Here are 7 crystals of space group Fmm2 that contain selenium with their density, mean nearest-neighbour distance, lattice parameter c and lattice parameter b. These values come from PBE calculations run in GPAW 26.7.0.

```
crystal,density (g/cm³),mean nearest-neighbour distance (Å),c (Å),b (Å)
Zn2Hg2TeSe3,6.559,2.58,12.334,8.62
Zn2Pb2TeSe3,5.827,2.64,13.641,8.91
Ga2In2Te3Se,5.738,2.77,12.037,11.92
FeCu2SnSe4,5.426,2.45,11.357,8.16
Zn2Cd2TeSe3,5.369,2.57,12.212,8.57
Mg2Zn2TeSe3,4.223,2.55,11.994,8.47
Li3PSe2S2,2.618,2.27,10.371,8.20
```

If you sort by lattice parameter c, Zn2Pb2TeSe3 comes out on top with 13.641 Å and Li3PSe2S2 at the bottom with 10.371 Å. Lattice parameter c and mean nearest-neighbour distance broadly move in the same direction in this set: a larger lattice parameter c tends to come with a larger mean nearest-neighbour distance. Zn2Hg2TeSe3 and Ga2In2Te3Se go against the trend. The lattice parameter c is larger for Zn2Hg2TeSe3 (12.334 Å versus 12.037 Å), but the mean nearest-neighbour distance of Zn2Hg2TeSe3 (2.58 Å) is smaller than that of Ga2In2Te3Se (2.77 Å). The mean lattice parameter c is 12.545 Å for the 4 crystals that contain zinc and 11.255 Å for all the others.